# Results for crystals of space group Cm that contain sulfur: density, formation energy and mean nearest-neighbour distance

This table contains 10 crystals of space group Cm that contain sulfur together with their density, formation energy and mean nearest-neighbour distance. None of the values were taken from elsewhere, since I calculated all of them with PBEsol in GPAW.

| crystal | density (g/cm³) | formation energy (eV/atom) | mean nearest-neighbour distance (Å) |
|---|---|---|---|
| In2BiSbSe2S2 | 6.430 | -0.336 | 2.866 |
| Pb4TeS3 | 6.553 | -0.358 | 2.828 |
| Tl3AsSe2S | 7.756 | -0.261 | 2.647 |
| Ge3TeSeS | 5.657 | -0.204 | 2.623 |
| Rb2KNaS6 | 2.696 | -0.794 | 2.516 |
| Zn3HgTeS3 | 5.689 | -0.511 | 2.406 |
| Zn4TeS3 | 4.744 | -0.665 | 2.361 |
| AlGaSeS2 | 4.020 | -0.772 | 2.355 |
| CoNiPbS4 | 5.752 | -0.284 | 2.242 |
| CoNiSnS4 | 4.869 | -0.418 | 2.238 |

Of all the crystals in the table, Ge3TeSeS has the highest formation energy (-0.204 eV/atom) and Rb2KNaS6 the lowest (-0.794 eV/atom). In general I found that a higher formation energy goes together with a higher density, but not in every case. For Ge3TeSeS and Pb4TeS3, the relation is reversed. The formation energy of Ge3TeSeS is higher (-0.204 eV/atom against -0.358 eV/atom), but its density is lower (5.657 g/cm³ against 6.553 g/cm³).